The 13 crystals that contain gallium in the table below were calculated with PBE+D3 in CP2K 2026.2, and for each we give the minimum optical phonon frequency, band gap and volume per atom.

| crystal | structure | min. optical phonon at Γ (cm⁻¹) | band gap (eV) | volume per atom (Å³) |
|---|---|---|---|---|
| AlGaIn2Sb4 | P-4m2 | -118.40 | 0.0 | 32.738 |
| GaIn3Sb2As2 | P-4m2 | -99.85 | 0.0 | 30.957 |
| GaAlAs2 | P-4m2 | -95.30 | 0.9 | 23.316 |
| Al4GaAs5 | Imm2 | -87.33 | 1.5 | 23.314 |
| Ga3As2P | I-4m2 | -74.18 | 0.6 | 22.455 |
| GaIn2As3 | Imm2 | -64.08 | 0.0 | 27.144 |
| Al2GaAs2P | I-4m2 | -37.92 | 1.3 | 22.383 |
| GaIn2Sb3 | Imm2 | -26.65 | 0.0 | 33.730 |
| Al2Ga3Sb3N2 | Imm2 | 34.39 | 0.0 | 20.727 |
| Ga3SbAs2 | I-4m2 | 34.63 | 0.0 | 25.451 |
| GaInSb2 | P3m1 | 60.28 | 0.0 | 32.846 |
| GaAlAs2 | P3m1 | 61.32 | 0.6 | 23.328 |
| Ga3As2N | I-4m2 | 85.74 | 0.0 | 18.938 |

We find no clear relation between the volume per atom and the minimum optical phonon frequency in this table.

Negative entries in the phonon table denote imaginary frequencies, which indicate that the structure is not stable in this form.